**Comparing formation energy, elastic constant C33 and bulk modulus across crystals of space group R-3m**

In this section we compare 12 crystals of space group R-3m. With PET-MAD-S 1.6 in UPET, we calculate their formation energy, elastic constant C33 and bulk modulus, which the table lists. The formula of each crystal fixes its mean atomic mass, so this column is not a result of the calculations.

```
crystal    mean atomic mass (u)  formation energy (eV/atom)  C33 (GPa)  bulk modulus (GPa)
LiYF4                     28.64                      -3.916       51.3               55.68
SrPbCl4                   72.77                      -2.143       52.7               40.96
Pb5SeS4                  124.32                      -0.702       75.1               54.54
Zn6Sb3As                  83.25                       0.046      100.1               56.02
MgSiAs2                   50.56                      -0.159      137.3               76.42
Tl2CS                    113.21                       0.837      145.8               82.57
Ti2SiC                    33.96                      -0.831      308.3              145.35
TaNb6C7                   58.75                      -0.695      327.5              224.70
Zr2Hf2PC3                 75.80                      -1.190      352.3              190.29
Ta6NbC7                   90.19                      -0.729      360.7              248.87
ZrTa4C5                   87.51                      -0.808      371.6              247.81
YSc2Ga2N5                 38.83                      -1.311      401.8              202.65
```

- Most crystals follow one pattern here: the higher the elastic constant C33, the higher the bulk modulus.
- Compared with Ta6NbC7, YSc2Ga2N5 goes against the trend. It has a higher elastic constant C33, 401.8 GPa instead of 360.7 GPa, and still its bulk modulus of 202.65 GPa is lower than the 248.87 GPa of Ta6NbC7.
- At 248.87 GPa, the bulk modulus of Ta6NbC7 is the highest bulk modulus in the table. The lowest bulk modulus belongs to SrPbCl4, with 40.96 GPa.